Listed below are 11 aluminium vacancies in crystals that contain tungsten together with their defect formation energy and maximum shift of a host atom, as calculated in VASP 6.6.1 at the PBEsol level.

```
crystal     crystal structure                                                     defect  defect formation energy (eV)  max. shift of a host atom (Å)
Ti2Al12WMo             I4/mmm       Al vacancy (next to 8 Al and 4 Ti), cell of 31 atoms                          1.98                          0.042
Ta2Al12WMo               Pmmm                 Al vacancy (site 6 of 6), cell of 31 atoms                          1.28                          0.145
Al6Pt6W                    Cm                 Al vacancy (site 1 of 4), cell of 25 atoms                          1.88                          0.198
Sc3Al3WO12                 R3                               Al vacancy, cell of 37 atoms                          9.91                          0.790
Al5NiW2                P4/mmm  Al vacancy (next to 6 Al, 2 Ni and 4 W), cell of 31 atoms                          2.89                          0.136
Al10WMo                  P312                 Al vacancy (site 4 of 5), cell of 35 atoms                          2.05                          0.137
NbAl6W                 P4/mmm        Al vacancy (next to 8 Al and 4 W), cell of 31 atoms                          0.45                          0.070
TiAlWC                  P-6m2        Al vacancy (next to 6 Al and 6 W), cell of 31 atoms                          2.29                          0.047
Ti2Al9W                P4/mmm                 Al vacancy (site 1 of 4), cell of 23 atoms                          1.01                          0.059
Al12W                    Im-3                               Al vacancy, cell of 25 atoms                          1.82                          0.240
TiAl6W                   C2/m  Al vacancy (next to 8 Al, 3 Ti and 1 W), cell of 23 atoms                          2.22                          0.171
```

The defect formation energy ranges from 0.45 eV for the Al vacancy in NbAl6W up to 9.91 eV for the Al vacancy in Sc3Al3WO12. Knowing the maximum shift of a host atom of a crystal here tells us little about its defect formation energy. Defect energies are for neutral defects, with atoms exchanged with the pure elements.